**Table of mean nearest-neighbour distance, surface energy and work function, films that contain copper**

The table lists mean nearest-neighbour distance, surface energy and work function for 8 films that contain copper. All values were calculated with PBEsol in VASP.

```
crystal	crystal structure	film	mean nearest-neighbour distance (Å)	surface energy (J/m²)	work function (eV)
SrCu2O3(100)	Cmmm	5.9 Å	1.999	0.963	4.090
Al3Cu(010)	R-3m	8.4 Å	2.573	1.141	4.027
Al2CuAg(110)	P4mm	6.0 Å	2.630	1.208	4.452
AlCuAg(100)	C2/m	19.7 Å	2.627	1.250	4.630
AlCu(11-20)	WC type	6.9 Å	2.474	1.281	4.231
Al2Cu(110)	antifluorite	12.2 Å	2.479	1.430	4.520
InCuO2(10-10)	R-3m	4.8 Å	1.872	1.439	5.428
Zn2Cu5(001)	C2/m	11.6 Å	2.483	1.762	4.611
```

Crystals with a larger work function mostly have a higher surface energy as well. AlCuAg(100) does not follow this. Its work function is larger than that of Al2Cu(110), 4.630 eV against 4.520 eV. Yet its surface energy is lower: 1.250 J/m² against 1.430 J/m². InCuO2(10-10) has the largest work function in the table, 5.428 eV. The smallest work function belongs to Al3Cu(010), with 4.027 eV. AlCuAg(100) and Zn2Cu5(001) almost match in work function (4.630 eV, 4.611 eV). In surface energy they differ clearly (1.250 J/m², 1.762 J/m²).